### Calculated maximum atomic spin moment, mean nearest-neighbour distance and density of crystals that contain nitrogen

The table lists 6 crystals that contain nitrogen. For each, it gives the maximum atomic spin moment, mean nearest-neighbour distance and density. The values were calculated with LDA in the unnamed plane-wave code.

| crystal | structure | max. spin moment of an atom (μB) | mean nearest-neighbour distance (Å) | density (g/cm³) |
|---|---|---|---|---|
| CrN | rock salt | 1.10 | 1.9951 | 6.9 |
| MnN | I4/mmm | 2.34 | 1.9830 | 7.1 |
| Mn2CrGaN | Pmm2 | 0.96 | 2.0033 | 8.0 |
| Mn2CrGaN | P4_2/mmc | 0.91 | 2.0061 | 8.0 |
| Mn4N | Pm-3m | 2.62 | 1.9715 | 8.0 |
| MnMoN2 | P6_3/mmc | 1.81 | 2.0519 | 8.4 |

The largest maximum atomic spin moment belonged to Mn4N. It came to 2.62 μB. The smallest belonged to Mn2CrGaN (P4_2/mmc), at 0.91 μB. A larger maximum atomic spin moment generally went with a smaller mean nearest-neighbour distance. This was a tendency, not a strict rule. An exception appeared with MnMoN2. Its maximum atomic spin moment of 1.81 μB exceeded the 0.96 μB of Mn2CrGaN (Pmm2). Its mean nearest-neighbour distance of 2.0519 Å was nonetheless larger than that of Mn2CrGaN (Pmm2), which was 2.0033 Å. The 3 crystals that contain chromium had a mean maximum atomic spin moment of 0.99 μB. The others averaged 2.26 μB.